Comparison of mean nearest-neighbour distance, effective hole mass, band gap and formation energy across crystals of space group R3

Each row gives the calculated mean nearest-neighbour distance, effective hole mass, band gap and formation energy for one of 6 crystals of space group R3. The calculations used LDA, run in SIESTA.

```
crystal    mean nearest-neighbour distance (Å)  hole mass (mₑ)  band gap (eV)  formation energy (eV/atom)
ZrHfCd2O6                               2.0685            2.13          2.638                     −2.9759
Li7TaO6                                 1.8950            1.13          4.442                     −2.5311
In3BiO6                                 2.1541            2.20          1.711                     −1.8576
ZnGeSn2O6                               2.0654            1.77          0.825                     −1.6749
Li7TaS6                                 2.3627            0.43          1.122                     −1.3568
Li7TaSe6                                2.4828            0.36          0.731                     −1.1166
```

Li7TaSe6 shows the largest mean nearest-neighbour distance of the set, 2.4828 Å, and Li7TaO6 the smallest, 1.8950 Å. Where the mean nearest-neighbour distance is larger, the formation energy is mostly higher too. The trend does not hold for ZrHfCd2O6 against Li7TaO6. Although ZrHfCd2O6 has a larger mean nearest-neighbour distance, 2.0685 Å compared with 1.8950 Å, its formation energy of −2.9759 eV/atom is lower than the −2.5311 eV/atom of Li7TaO6. ZrHfCd2O6 and ZnGeSn2O6 have nearly the same mean nearest-neighbour distance, 2.0685 Å and 2.0654 Å, but clearly different formation energies, −2.9759 eV/atom and −1.6749 eV/atom. The series Li7TaO6 1.8950 Å, Li7TaS6 2.3627 Å, Li7TaSe6 2.4828 Å shows a steady rise in mean nearest-neighbour distance down the group.